Crystals of space group P4/mmm that contain cobalt: net spin moment per atom and density of states near the Fermi level

This entry holds the net spin moment per atom and density of states near the Fermi level of 10 crystals of space group P4/mmm that contain cobalt, as calculated with PBEsol in FLEUR. Before these calculations, all structures were relaxed with PBE.

\begin{tabular}{lrr}
\hline
crystal & net moment per atom (μB) & DOS within 0.2 eV of the Fermi level (states/eV per atom) \\
\hline
CoNi6Pt & 0.752 & 1.5 \\
MgFeCo2 & 1.229 & 0.9 \\
CdFeCo2 & 1.350 & 0.9 \\
Fe2CoRu & 1.981 & 1.2 \\
MnFe6Co & 2.045 & 0.9 \\
Fe5Co4Pt & 2.125 & 0.7 \\
Fe5Co4Pd & 2.127 & 0.7 \\
MnFe5Co4 & 2.144 & 0.8 \\
Fe5Co4Ni & 2.173 & 0.9 \\
Fe6CoPt & 2.297 & 0.6 \\
\hline
\end{tabular}

Broadly, a higher density of states near the Fermi level comes with a smaller net spin moment per atom in this table, although the pattern is not strict. Fe5Co4Ni and Fe5Co4Pt go against this tendency. Fe5Co4Ni has the higher density of states near the Fermi level (0.9 states/eV per atom against 0.7 states/eV per atom), yet its net spin moment per atom is larger (2.173 μB against 2.125 μB).

The same kind of departure appears for Fe2CoRu and MgFeCo2. Here Fe2CoRu reaches a higher density of states near the Fermi level, 1.2 states/eV per atom as opposed to 0.9 states/eV per atom, and still its net spin moment per atom is larger, at 1.981 μB compared with 1.229 μB for MgFeCo2. The highest density of states near the Fermi level in the table belongs to CoNi6Pt (1.5 states/eV per atom), the lowest to Fe6CoPt (0.6 states/eV per atom).